The work function and mean nearest-neighbour distance shown here were obtained from PBEsol calculations in GPAW for 8 sheets that contain gallium.

```
crystal        work function (eV)  mean nearest-neighbour distance (Å)
GaP                         5.509                                 2.26
Na2AlGaTe2Se2               3.850                                 2.61
GaSbTe3                     4.947                                 2.87
Ga2GeTe4                    4.883                                 2.76
GaSbSe3                     5.206                                 2.67
Ga2FeS4                     4.262                                 2.29
GaBiTeSe2                   5.511                                 2.75
GaGeSbTe4                   4.848                                 2.86
```

No clear relation between work function and mean nearest-neighbour distance could be seen in this table.